**Table of effective hole mass, density and band gap for crystals of space group Cm that contain phosphorus**

For 12 crystals of space group Cm that contain phosphorus, the effective hole mass, density and band gap were calculated with PBEsol using VASP 6.6.1 and are given below.

```
crystal,hole mass (mₑ),density (g/cm³),band gap (eV)
Ga5SbAs3P,0.067,5.197,0.32
Ga5As2P3,0.157,4.661,1.20
AlGa2In3P6,0.196,4.239,0.94
Al5GaSb4P2,0.249,4.015,0.43
Al3Ga3InP7,0.286,3.521,1.37
Al6As5P,0.252,3.493,1.32
Al5Sb2P3,0.304,3.314,0.58
Al4SbAsP2,0.254,3.296,0.64
Al3GaAsP3,0.273,3.153,1.32
B6P5N,0.308,3.082,1.08
YAl3P3N,0.483,2.965,1.08
Al5GaP6,0.315,2.647,1.45
```

A general tendency is observed for the density to fall as the effective hole mass rises. The tendency is not followed by Al3Ga3InP7 and Al4SbAsP2. Although the effective hole mass of Al3Ga3InP7 is larger (0.286 mₑ against 0.254 mₑ), its density is higher than that of Al4SbAsP2 (3.521 g/cm³ against 3.296 g/cm³). Likewise, Al5Sb2P3 is found to have a larger effective hole mass than Al3GaAsP3, 0.304 mₑ as opposed to 0.273 mₑ, while its density is nevertheless higher, with 3.314 g/cm³ for Al5Sb2P3 and 3.153 g/cm³ for Al3GaAsP3.

The band gaps given by PBEsol tend to be smaller than measured ones.